We calculated the band gap, electron affinity and ionisation energy of 12 films with (010) faces that contain selenium with PBEsol. The calculations used VASP. The table gives the results.

```
crystal           crystal structure                    film  band gap (eV)  electron affinity (eV)  ionisation energy (eV)
RbBSe3(010)                  P2_1/c                   6.1 Å            1.8                     2.0                     3.8
BaSeO3(010)                  P2_1/m                  11.3 Å            3.5                     2.7                     6.1
Zn4CdTeSe4(010)                Imm2                   4.1 Å            1.5                     3.5                     5.0
Mg4TeSe3(010)                    Cm                   8.6 Å            2.6                     3.5                     6.1
ZnHg3Te2Se2(010)                 Cm                   4.4 Å            1.4                     3.8                     5.2
Ge3TeSeS(010)                    Cm                   7.9 Å            0.7                     4.1                     4.9
Ga2Se3(010)                      Cc                  11.7 Å            1.3                     4.1                     5.4
Hg5Te4Se(010)                    Cm                   6.8 Å            0.7                     4.2                     5.0
Pb2TeSe(010)                      –  8 Å, Se at the surface            0.5                     4.4                     4.8
NaLiSb2Se4(010)                  Cm                  11.5 Å            0.4                     4.4                     4.8
PdPtSe4(010)                 P2_1/c                  11.8 Å            0.1                     4.5                     4.6
CuAgSnSe3(010)                   Cm                   6.2 Å            0.2                     4.9                     5.1
```

- The band gap is largest for BaSeO3(010), at 3.5 eV, and smallest for PdPtSe4(010), at 0.1 eV.
- Band gap and electron affinity mostly run in opposite directions. A larger band gap usually comes with a smaller electron affinity.
- Compare BaSeO3(010) with RbBSe3(010). The band gap of BaSeO3(010) is larger, at 3.5 eV against 1.8 eV. But its electron affinity is larger, at 2.7 eV against 2.0 eV.